Listed here are formation energy and lattice parameter a for 11 crystals of space group P3m1 that contain sulfur. The values were obtained from calculations with LDA in SIESTA.

| crystal | formation energy (eV/atom) | a (Å) |
|---|---|---|
| NbMoSe2S2 | -1.0151 | 3.277 |
| NbPt3Se7S | -0.4921 | 3.649 |
| ZnHgTeS | -0.3441 | 4.215 |
| Pt2TeSe2S | -0.3534 | 3.766 |
| NbVTeS3 | -1.0120 | 3.312 |
| TaReSe2S2 | -0.7589 | 3.286 |
| HgPbSeS | -0.2734 | 4.335 |
| TiMoSe2S2 | -1.0808 | 3.272 |
| ZnPbSeS | -0.4420 | 4.037 |
| ZrW2S6 | -1.2837 | 3.242 |
| CdPbSeS | -0.4464 | 4.308 |

Where the formation energy is higher, the lattice parameter a is usually larger too. Not all crystals follow this pattern. For Pt2TeSe2S, the formation energy is -0.3534 eV/atom and thus higher than the -0.4464 eV/atom of CdPbSeS, while the lattice parameter a of Pt2TeSe2S (3.766 Å) is smaller than that of CdPbSeS (4.308 Å). A mean formation energy of -0.3873 eV/atom is found for the 3 crystals that contain lead. For the others, the mean is -0.7925 eV/atom. The formation energy ranges from -1.2837 eV/atom for ZrW2S6 to -0.2734 eV/atom for HgPbSeS. No monotonic trend in formation energy is found down the group in the series ZnPbSeS -0.4420 eV/atom, CdPbSeS -0.4464 eV/atom, HgPbSeS -0.2734 eV/atom, in which only one element is varied.